Here you find 6 crystals of space group Pm-3m with their longitudinal speed of sound, Debye temperature and bulk modulus, each calculated with PET-OMAD-S in UPET 0.3.1.

```
crystal  longitudinal speed of sound (km/s)  elastic Debye temperature (K)  bulk modulus (GPa)
ZrTa3C4                                6.27                          523.1               283.1
ZrV3C4                                 8.97                          807.2               273.3
ZrNb3C4                                7.78                          653.4               260.6
Lu3TiH8                                5.32                          440.0               158.2
La4P3Te                                4.33                          207.6                79.2
Li4I3Br                                3.23                          219.2                22.9
```

The bulk modulus is highest for ZrTa3C4, at 283.1 GPa, and lowest for Li4I3Br, at 22.9 GPa. You can see a tendency for the bulk modulus to be higher where the longitudinal speed of sound is higher. The tendency breaks for ZrV3C4 and ZrTa3C4. With 8.97 km/s against 6.27 km/s, the longitudinal speed of sound of ZrV3C4 is higher, yet its bulk modulus (273.3 GPa) is lower than that of ZrTa3C4 (283.1 GPa).